## The minimum direct gaps of crystals of space group P2_1/m that contain oxygen

Below are calculated minimum direct gaps for 13 crystals of space group P2_1/m that contain oxygen. The calculations used r2SCAN and ran in VASP. A separate method, PBEsol, was used earlier to relax the crystal structures. Unlike the other values, the mean atomic mass is fixed by the formula alone.

| crystal | mean atomic mass (u) | minimum direct gap (eV) |
|---|---|---|
| BaSeO3 | 52.86 | 4.21 |
| CaTeO3 | 43.14 | 3.21 |
| GeSnO2 | 55.83 | 2.23 |
| BaTeO3 | 62.59 | 3.00 |
| LaYO3 | 55.16 | 4.62 |
| PbTeO3 | 76.56 | 2.56 |
| ZrTiO4 | 33.85 | 3.29 |
| Li2SiSnCO7 | 23.72 | 4.00 |
| NaHO | 13.33 | 3.67 |
| Na2SiSnCO7 | 26.40 | 3.90 |
| SrTeO3 | 52.64 | 2.01 |
| TaVO5 | 44.56 | 2.02 |
| HfTiO4 | 48.39 | 4.12 |

At the top for minimum direct gap stands LaYO3, with 4.62 eV. At the bottom stands SrTeO3, with 2.01 eV. Does the minimum direct gap follow the mean atomic mass here? Not in any clear way.